### Computed band gap, lattice parameter c and density in crystals of space group R3 that contain oxygen

The band gap, lattice parameter c and density shown below were computed for 11 crystals of space group R3 that contain oxygen using vdW-DF-C09 in SIESTA.

| crystal | band gap (eV) | c (Å) | density (g/cm³) |
|---|---|---|---|
| LiPb2BiO6 | 0.7 | 14.62 | 8.496 |
| V2CuHO6 | 0.5 | 14.07 | 4.771 |
| ScAlIn2O6 | 2.5 | 13.98 | 5.744 |
| V2AgHO6 | 1.1 | 15.87 | 4.835 |
| NaV2HO6 | 2.2 | 16.13 | 3.459 |
| LaYScAlO6 | 4.5 | 13.26 | 5.630 |
| LaLuAl2O6 | 4.9 | 12.94 | 7.305 |
| ScAlBi2O6 | 1.7 | 14.36 | 7.362 |
| Na2TaNbO6 | 2.5 | 13.63 | 5.804 |
| KV2HO6 | 2.2 | 18.47 | 3.215 |
| Zn2HgO3 | 0.0 | 16.73 | 7.796 |

In most cases, a crystal with a larger band gap than another has a smaller lattice parameter c. Not every pair follows this pattern. Although KV2HO6 has a larger band gap than V2CuHO6, 2.2 eV versus 0.5 eV, its lattice parameter c of 18.47 Å is larger than that of V2CuHO6, which is 14.07 Å. In terms of lattice parameter c, the table spans from LaLuAl2O6, at 12.94 Å, up to KV2HO6, at 18.47 Å. The 4 crystals that contain aluminium have a mean lattice parameter c of 13.63 Å, compared with 15.65 Å for the rest. Whether all of these crystals can be prepared is not something these calculations can show, and a number of them exist only on paper.